Comparison of ionisation energy and band gap across films that contain silicon

The table lists the ionisation energy and band gap of 8 films that contain silicon, calculated with HSE06@PBE in GPAW. Relaxation of the structures was done separately, with PBE, before the present calculations.

| crystal | crystal structure | film | ionisation energy (eV) | band gap (eV) |
|---|---|---|---|---|
| Si5Ge(100) | Imm2 | 3.9 Å, H-capped | 5.52 | 2.870 |
| MgSiO3(001) | – | 7 Å, O at the surface | 8.03 | 5.036 |
| ZnSiN2(11-20) | R3m | 6.2 Å | 6.63 | 2.729 |
| SnSiO4(110) | C222_1 | 15.8 Å | 9.63 | 4.241 |
| LiSiNO(100) | Pca2_1 | 7.9 Å | 6.97 | 4.928 |
| SiGeO4(110) | I4_1md | 8.7 Å | 9.80 | 4.607 |
| SiO2(110) | C222_1 | 4.4 Å | 9.74 | 7.234 |
| ZrSiC2(11-20) | R3m | 9.9 Å | 3.98 | 1.499 |

Where the band gap is larger, the ionisation energy is mostly higher too. The trend does not hold for MgSiO3(001) against SiGeO4(110). Although MgSiO3(001) has a larger band gap, 5.036 eV compared with 4.607 eV, its ionisation energy of 8.03 eV is lower than the 9.80 eV of SiGeO4(110). Of all entries, SiO2(110) has the largest band gap, at 7.234 eV. ZrSiC2(11-20) has the smallest, at 1.499 eV.